### Ionisation energy, band gap and electron affinity across a set of films with (110) faces

The entries of the following table give the ionisation energy, band gap and electron affinity of 12 films with (110) faces, as computed with TPSS in VASP 6.6.1. Structural relaxation had been carried out with PBE before the properties were calculated.

| crystal | crystal structure | film | ionisation energy (eV) | band gap (eV) | electron affinity (eV) |
|---|---|---|---|---|---|
| TiO2(110) | rutile | 13.1 Å | 7.41 | 2.2 | 5.3 |
| SiO2(110) | C222_1 | 13.2 Å | 6.54 | 1.8 | 4.8 |
| Cs2PtI2Br4(110) | – | 8 Å, I at the surface | 5.81 | 1.1 | 4.7 |
| Cs2PtBr6(110) | – | 8 Å, Br at the surface | 6.46 | 1.8 | 4.6 |
| InAs(110) | zinc blende | 13.1 Å | 4.87 | 0.6 | 4.3 |
| SiS2(110) | I-42d | 11.4 Å | 6.86 | 2.6 | 4.2 |
| Hf2Sn3O10(110) | – | 7 Å, Hf at the surface | 6.07 | 1.9 | 4.2 |
| Pb2TeS(110) | P4/mmm | 6.3 Å | 4.51 | 1.0 | 3.5 |
| SiC(110) | zinc blende | 13.9 Å, H-capped | 5.10 | 1.7 | 3.5 |
| MgSiN2(110) | I-42d | 8.2 Å | 5.29 | 2.6 | 2.7 |
| NbN(110) | I4_1md | 5.1 Å | 2.86 | 0.2 | 2.7 |
| RbAu(110) | CsCl type | 17.8 Å | 3.40 | 0.8 | 2.6 |

Sorting the crystals by ionisation energy reveals a general tendency for the electron affinity to be larger where the ionisation energy is higher. Comparing SiS2(110) with Cs2PtI2Br4(110) shows a departure from the tendency: SiS2(110) has the higher ionisation energy (6.86 eV versus 5.81 eV) but the smaller electron affinity (4.2 eV versus 4.7 eV). At 5.3 eV, the electron affinity of TiO2(110) is largest among these crystals, and at 2.6 eV, that of RbAu(110) is smallest.